### Data for point defects in crystals that contain aluminium: calculated maximum gap near the Fermi level and maximum atomic spin moment

Listed here are 10 point defects in crystals that contain aluminium with their maximum gap near the Fermi level and maximum atomic spin moment. These are calculated values, obtained with PBEsol in the unnamed code, not measurements.

```
crystal,crystal structure,defect,max. gap near the Fermi level (eV),max. spin moment of an atom (μB)
AlGa3O6,Cm,8.33% N,2.14,0.441
Sc2AlGaO6,R3,"Sc vacancy (site 1 of 2), cell of 39 atoms",4.24,0.394
Al2O3,C2/m,"P-doped, cell of 60 atoms",2.57,0.348
Mg2AlAgS4,I-42m,"Cu-doped, cell of 40 atoms",2.05,0.285
ScAlN2,Pna2_1,"Al vacancy, cell of 31 atoms",2.41,0.226
YAlO3,Pnma,"Sn-doped, cell of 40 atoms",3.83,0.224
ScAl3Ga2N6,Cm,"N vacancy (site 3 of 6), cell of 35 atoms",1.55,0.124
MgAl2O4,Cmcm,"H-doped, cell of 70 atoms",4.18,0.107
GaAlN2,Cm,"H interstitial, −1% biaxial strain in the (11-20) plane, cell of 33 atoms",2.22,0.083
Al2H2SO3,–,"Al vacancy (4-fold site), sheet, cell of 31 atoms",2.53,0.072
```

No clear connection between the maximum atomic spin moment and the maximum gap near the Fermi level can be seen in these data. Although the maximum atomic spin moment of the Al vacancy in ScAlN2 (0.226 μB) is close to that of Sn-doped YAlO3 (0.224 μB), their maximum gaps near the Fermi level are well apart, at 2.41 eV and 3.83 eV. Averaged over the 6 crystals that contain oxygen, the maximum gap near the Fermi level is 3.25 eV, compared with 2.06 eV for the rest. The largest maximum gap near the Fermi level in the table belongs to the Sc vacancy in Sc2AlGaO6 (4.24 eV). The smallest maximum gap near the Fermi level belongs to the N vacancy in ScAl3Ga2N6 (1.55 eV).